### Results for films that contain aluminium: ionisation energy and band gap

The table below lists the ionisation energy and band gap of 13 films that contain aluminium, as calculated with PBE in VASP 6.6.1. The geometries entering the workflow had already been relaxed using PBEsol, not the method of the property calculations.

```
crystal              crystal structure                     film  ionisation energy (eV)  band gap (eV)
AlGaInAs3(11-20)                  P3m1                    6.2 Å                    5.08           0.34
AlIn2N3(110)                         –  11 Å, Al at the surface                    5.24           0.35
Sc2AlGaN4(110)                  P4/mmm                   10.8 Å                    3.73           0.43
AlIn2SbP2(010)                    Imm2                    8.5 Å                    4.62           0.60
AlSb(110)                  zinc blende                   13.1 Å                    4.82           0.62
Al6SbAs2P3(100)                     C2                   12.0 Å                    5.26           0.86
Al4GaSbAs4(11-20)                  R3m                    8.2 Å                    5.08           0.88
Al5As2P3(100)                     Imm2                    7.9 Å                    5.60           1.31
Al5Ga3In2N10(11-20)                  –   8 Å, In at the surface                    5.18           1.37
AlInAs2(11-20)                     R3m                    4.2 Å                    5.35           1.71
AlTlSeS(11-20)                     R3m                    3.7 Å                    5.78           1.80
Al2Ge2O7(001)                     C2/c                    9.1 Å                    7.95           3.48
La2ScAlO6(11-20)                   R-3                    8.3 Å                    5.85           3.63
```

In general, a larger band gap goes along with a higher ionisation energy in these crystals, with some exceptions. One exception is AlSb(110) compared with AlIn2N3(110). Although the band gap of AlSb(110) is larger, at 0.62 eV against 0.35 eV, its ionisation energy of 4.82 eV is lower than the 5.24 eV of AlIn2N3(110). Looking at the ionisation energy column, Al2Ge2O7(001) stands at the top with 7.95 eV, whereas Sc2AlGaN4(110), at 3.73 eV, has the lowest ionisation energy of the table. For the 4 entries that contain gallium, the ionisation energy averages 4.77 eV, compared with 5.61 eV for all other entries.